Band gap and effective hole mass for crystals that contain arsenic

The table below covers 15 crystals that contain arsenic. For each one it gives the band gap and effective hole mass as I computed them with PBE in GPAW.

```
crystal        structure  band gap (eV)  hole mass (mₑ)
Na4Zn4AsP3         P-43m           0.30            0.08
AlGaB4As6             Cm           0.32            0.25
Sb2As2Te5Se           Pm           0.35            0.15
Al6GaInB4As12         P1           0.47            0.17
Ga3AlAs4            Pmm2           0.52            0.09
AlB2AsP2           I-4m2           0.65            0.29
Al4SbAs3           I-42m           1.12            0.20
Al3SbAsP            Imm2           1.14            0.24
BiSbAs2O10           P-1           1.15            2.50
Tl3AsS3              R3m           1.21            0.99
Al5Sb2As2P            C2           1.27            0.25
Al4GaAs5            Imm2           1.38            0.19
Al5InAs3P3            P1           1.47            0.26
HfTl2As2S6           P-3           1.61            0.57
SiAs2O7           P6_3/m           2.90            2.57
```

The band gap and the effective hole mass follow each other fairly well: a larger band gap mostly means a larger effective hole mass, with some exceptions. One case that doesn't fit is Al4GaAs5 compared with AlB2AsP2. The band gap of Al4GaAs5 is 1.38 eV and that of AlB2AsP2 is 0.65 eV, but the effective hole mass of Al4GaAs5 (0.19 mₑ) is smaller than the 0.29 mₑ of AlB2AsP2. I get the largest effective hole mass for SiAs2O7, 2.57 mₑ, and the smallest effective hole mass for Na4Zn4AsP3, 0.08 mₑ. The band gap of Al3SbAsP (1.14 eV) is very close to that of BiSbAs2O10 (1.15 eV). Their effective hole mass is not: I get 0.24 mₑ and 2.50 mₑ. Taking only the 9 crystals that contain aluminium, the average effective hole mass is 0.22 mₑ. The remaining crystals average 1.14 mₑ. Calculations of this kind don't tell you whether all of these crystals can actually be made, and some of them exist only on paper.